**Crystals that contain germanium: longitudinal speed of sound and estimated Vickers hardness**

We calculate the longitudinal speed of sound and estimated Vickers hardness of 7 crystals that contain germanium with PET-OMat-S, using UPET 0.3.1, and collect the results in the table below.

| crystal | longitudinal speed of sound (km/s) | estimated Vickers hardness (GPa) |
|---|---|---|
| Si7Ge3C2 (Cm) | 7.226 | 9.79 |
| Si4GeSn2C5 (P3m1) | 7.126 | 11.92 |
| Ge3C (P-4m2) | 5.353 | 7.40 |
| Si7Ge4C3 (R3m) | 6.588 | 7.83 |
| Si14GeC (P3m1) | 7.994 | 8.63 |
| Ge3Sn (Cm) | 4.235 | 4.97 |
| Si6Ge7Sn (R3) | 5.631 | 7.20 |

In most cases, a higher longitudinal speed of sound goes together with a higher estimated Vickers hardness. One departure is seen for Si14GeC, whose longitudinal speed of sound of 7.994 km/s is higher than the 7.126 km/s of Si4GeSn2C5, while its estimated Vickers hardness of 8.63 GPa is lower than the 11.92 GPa of Si4GeSn2C5. A mean longitudinal speed of sound of 5.664 km/s holds for the 3 crystals that contain tin, against 6.790 km/s for the remaining ones.